Listed below are the calculated elastic constant C44 and formation energy of 10 crystals that contain aluminium. The calculations were done with PET-OMAD-S in UPET 0.3.1.

| crystal | structure | C44 (GPa) | formation energy (eV/atom) |
|---|---|---|---|
| TiAlC2 | R-3m | 89.4 | -0.1564 |
| NbAl5 | P6_322 | 101.8 | -0.2342 |
| Al2Pd | antifluorite | 50.9 | -0.6003 |
| InAlN2 | P4/nmm | 138.2 | -0.4426 |
| Al3GaSb4 | P-43m | 36.9 | -0.1169 |
| Zr4AlInN2 | P-6m2 | 86.1 | -1.2318 |
| TiNbAl2Ru4 | P4/mmm | 105.0 | -0.7229 |
| ZnAlGaSe4 | I-4 | 36.0 | -0.7043 |
| TaAlSiC | R3m | 77.4 | -0.2293 |
| TiAlMoC | P-6m2 | 126.7 | -0.5535 |

Among the crystals in the table, InAlN2 has the highest elastic constant C44 (138.2 GPa) and ZnAlGaSe4 has the lowest elastic constant C44 (36.0 GPa). We find no clear connection between the elastic constant C44 and the formation energy for these crystals.